**Young's modulus and mean nearest-neighbour distance of crystals that contain molybdenum**

UPET was used with PET-OMat-S for all entries. The table holds Young's modulus and mean nearest-neighbour distance. It covers 10 crystals that contain molybdenum.

| crystal | structure | Young's modulus (GPa) | mean nearest-neighbour distance (Å) |
|---|---|---|---|
| Ta2NbWMo2 | Cmm2 | 172.69 | 2.777 |
| Ta4Co2WMo | P4/mmm | 229.16 | 2.735 |
| ZrHfMo4N6 | P3m1 | 440.32 | 2.199 |
| FeMoBiP | Pm | 99.93 | 2.449 |
| Nb2W3Mo3 | R-3m | 264.58 | 2.776 |
| Ti6NbCu4Mo | Pmmm | 99.71 | 2.681 |
| TaMoO4 | Cmmm | 214.50 | 2.020 |
| NbPtIrMo5 | Pmm2 | 204.34 | 2.568 |
| Ti2MoSi5Ge | Cm | 222.79 | 2.636 |
| WMoC | P2_12_12 | 380.29 | 2.111 |

Compare the mean nearest-neighbour distance with the Young's modulus. No clear pattern appears.